# Calculated minimum optical phonon frequency and shear modulus for crystals of four elements

The table lists 10 crystals of four elements with their minimum optical phonon frequency and shear modulus, calculated with MACE-MPA-0 in MACE 0.3.16.

```
crystal             min. optical phonon at Γ (cm⁻¹)  shear modulus (GPa)
CsLiNb2O6 (P4/mmm)                             −269                   89
LuScAl2O6 (P2_1/c)                             −117                   67
LaInRh2Pb (I4mm)                                 32                   13
Li2TaSbO6 (R3)                                  152                   93
Sc2ZnSnO6 (P-6m2)                               −61                   23
Hf2Ta3MoC6 (Cm)                                  67                  222
YScIn2N4 (R-3m)                                  67                   76
Mn2AlInCo4 (R-3m)                               124                   81
CaLa2SnO6 (P2_1/c)                               73                   58
Mn3Co2NiSi6 (Cmmm)                              −87                   77
```

Of all entries, Hf2Ta3MoC6 has the highest shear modulus (222 GPa) and LaInRh2Pb has the lowest (13 GPa). In this table, the minimum optical phonon frequency and the shear modulus show no clear relation.

When a phonon frequency is listed as negative, the frequency is in fact imaginary. This indicates that the structure, in this form, is not stable. Not all of these crystals have been made, and calculations like these cannot show whether they can be.